### Outward shift of the neighbours and density of states near the Fermi level of titanium vacancies

The table lists 8 titanium vacancies with their outward shift of the neighbours and density of states near the Fermi level. Every value comes from my PBEsol calculations in the unnamed code.

| crystal | crystal structure | defect | mean outward shift of neighbours (Å) | DOS within 0.4 eV of the Fermi level (states/eV per atom) |
|---|---|---|---|---|
| Ti2Si3Ge | C222 | Ti vacancy (site 3 of 3), cell of 23 atoms | -0.052 | 0.5 |
| HfTi7N4 | Amm2 | Ti vacancy (site 3 of 4), cell of 23 atoms | 0.029 | 0.6 |
| Ti3CN2 | Immm | Ti vacancy (site 1 of 2), cell of 29 atoms | 0.071 | 0.3 |
| TiMo | Cmmm | Ti vacancy, cell of 31 atoms | -0.035 | 1.1 |
| Hf2Ti3CN4 | R-3m | Ti vacancy (site 2 of 2), cell of 39 atoms | 0.080 | 0.3 |
| HfTi2WO8 | Cmm2 | Ti vacancy (site 1 of 2), cell of 23 atoms | 0.177 | 0.0 |
| TiAlPt2 | P4/mmm | Ti vacancy, −1% biaxial strain in the (001) plane, cell of 47 atoms | -0.033 | 0.6 |
| Ti3VSi2C2 | P3m1 | Ti vacancy (site 2 of 3), cell of 31 atoms | 0.048 | 0.4 |

There is a loose tendency for crystals with a higher density of states near the Fermi level to have a smaller outward shift of the neighbours. The Ti vacancy in HfTi7N4 and the Ti vacancy in Ti2Si3Ge don't fit the trend. Although the Ti vacancy in HfTi7N4 has the higher density of states near the Fermi level (0.6 states/eV per atom versus 0.5 states/eV per atom), its outward shift of the neighbours is larger: 0.029 Å against -0.052 Å. I get the largest outward shift of the neighbours for the Ti vacancy in HfTi2WO8 (0.177 Å) and the smallest outward shift of the neighbours for the Ti vacancy in Ti2Si3Ge (-0.052 Å). Among the 3 crystals that contain hafnium, the mean outward shift of the neighbours is 0.095 Å, compared with 0.000 Å for the remaining ones.